Table: Fermi velocity and density of states near the Fermi level of crystals of the CsCl type

I've put the Fermi velocity and density of states near the Fermi level of 10 crystals of the CsCl type into the table below. The figures come from PBE calculations run in GPAW. I should mention that the crystal structures were relaxed beforehand with PBEsol, not with the method used here. I worked out the mean atomic mass from each formula, so it isn't a product of the calculations.

| crystal | mean Fermi velocity (×10⁵ m/s) | mean atomic mass (u) | DOS within 0.2 eV of the Fermi level (states/eV per atom) |
|---|---|---|---|
| VMn | 5.090 | 52.94 | 0.36 |
| ZrCu | 2.973 | 77.39 | 1.36 |
| LiPb | 14.000 | 107.07 | 0.34 |
| BeCo | 3.569 | 33.97 | 0.95 |
| CuW | 4.014 | 123.69 | 1.06 |
| FeNi | 2.682 | 57.27 | 1.55 |
| TiRu | 7.303 | 74.47 | 0.26 |
| FePd | 2.898 | 81.13 | 1.39 |
| SrCa | 2.476 | 63.85 | 1.53 |
| LaZn | 4.414 | 102.14 | 1.00 |

In most cases a higher Fermi velocity goes with a lower density of states near the Fermi level, although there are exceptions. There are exceptions, such as LiPb compared with TiRu. The Fermi velocity is higher for LiPb, at 14.000 ×10⁵ m/s rather than 7.303 ×10⁵ m/s, and yet the density of states near the Fermi level is higher, at 0.34 states/eV per atom rather than 0.26 states/eV per atom.